Mean nearest-neighbour distance and ionisation energy of films that contain germanium

For 8 films that contain germanium, mean nearest-neighbour distance and ionisation energy were calculated with PBE+D3 using CP2K and are tabulated below.

| crystal | crystal structure | film | mean nearest-neighbour distance (Å) | ionisation energy (eV) |
|---|---|---|---|---|
| Ge2SnPb(11-20) | P3m1 | 4.5 Å | 2.7006 | 4.763 |
| Si2Ge3C(100) | Imm2 | 3.6 Å | 2.1208 | 4.777 |
| Si2GeSnC2(11-20) | P3m1 | 7.1 Å | 1.9779 | 4.204 |
| BaGeF6(11-20) | R-3m | 7.5 Å | 1.9579 | 9.076 |
| GeSnO4(010) | Cmmm | 6.6 Å | 1.9473 | 7.666 |
| Ge3N4(0001) | P6_3/m | 4.6 Å | 1.8059 | 6.065 |
| GeO2(001) | P4_12_12 | 7.2 Å | 1.7280 | 7.924 |
| SiGeO4(010) | Pc | 5.1 Å | 1.6605 | 8.253 |

In most cases a crystal with a higher ionisation energy has a smaller mean nearest-neighbour distance. Compared with Ge3N4(0001), BaGeF6(11-20) has the higher ionisation energy (9.076 eV against 6.065 eV), yet its mean nearest-neighbour distance of 1.9579 Å is larger than the 1.8059 Å of Ge3N4(0001). Of all entries, Ge2SnPb(11-20) has the largest mean nearest-neighbour distance and SiGeO4(010) the smallest mean nearest-neighbour distance, at 2.7006 Å and 1.6605 Å. Although Ge2SnPb(11-20) and Si2Ge3C(100) have almost equal ionisation energy (4.763 eV, 4.777 eV), the mean nearest-neighbour distance is 2.7006 Å for Ge2SnPb(11-20) and 2.1208 Å for Si2Ge3C(100).